### Substitution energy and distance to the site's neighbours of gallium-doped crystals

For 10 gallium-doped crystals, the substitution energy and distance to the site's neighbours were calculated at the PBEsol level in VASP. The results are tabulated below.

```json
[
  {"crystal": "MnAl2Te4", "crystal structure": "I-42m", "defect": "Ga-doped, cell of 28 atoms", "substitution energy (eV)": -0.1, "mean distance to neighbours (Å)": 2.675},
  {"crystal": "ZnSnSb2", "crystal structure": "I-42d", "defect": "Ga-doped, cell of 32 atoms", "substitution energy (eV)": -0.1, "mean distance to neighbours (Å)": 2.661},
  {"crystal": "In2Pt8As", "crystal structure": "P4/mmm", "defect": "Ga-doped, cell of 44 atoms", "substitution energy (eV)": -0.1, "mean distance to neighbours (Å)": 2.783},
  {"crystal": "AlSb", "crystal structure": "zinc blende", "defect": "Ga-doped, cell of 32 atoms", "substitution energy (eV)": 0.0, "mean distance to neighbours (Å)": 2.655},
  {"crystal": "Ti3Sn", "crystal structure": "P6_3/mmc", "defect": "Ga-doped, cell of 24 atoms", "substitution energy (eV)": 0.1, "mean distance to neighbours (Å)": 2.842},
  {"crystal": "Ti8Si7Ge", "crystal structure": "Fmmm", "defect": "Ga-doped, cell of 32 atoms", "substitution energy (eV)": 0.3, "mean distance to neighbours (Å)": 2.744},
  {"crystal": "SnC", "crystal structure": "P3m1", "defect": "Ga-doped, cell of 30 atoms", "substitution energy (eV)": 0.3, "mean distance to neighbours (Å)": 2.068},
  {"crystal": "Ti3Co3SiGe2", "crystal structure": "P-6", "defect": "Ga-doped, cell of 27 atoms", "substitution energy (eV)": 0.5, "mean distance to neighbours (Å)": 2.479},
  {"crystal": "Cd2SeS", "crystal structure": "P3m1", "defect": "Ga-doped, cell of 32 atoms", "substitution energy (eV)": 0.6, "mean distance to neighbours (Å)": 2.447},
  {"crystal": "CdGeO3", "crystal structure": "R-3c", "defect": "Ga-doped, cell of 40 atoms", "substitution energy (eV)": 1.0, "mean distance to neighbours (Å)": 1.987}
]
```

Crystals with a larger distance to the site's neighbours generally had a lower substitution energy. The trend did not hold for Ga-doped Ti3Sn compared with Ga-doped MnAl2Te4. Although Ga-doped Ti3Sn had the larger distance to the site's neighbours (2.842 Å versus 2.675 Å), its substitution energy (0.1 eV) was higher than that of Ga-doped MnAl2Te4 (-0.1 eV). Of the entries, 3 contain germanium. Their mean substitution energy was 0.6 eV, against 0.1 eV for the others.

The energies listed were for neutral defects, referenced to the pure elements as the source and sink of atoms.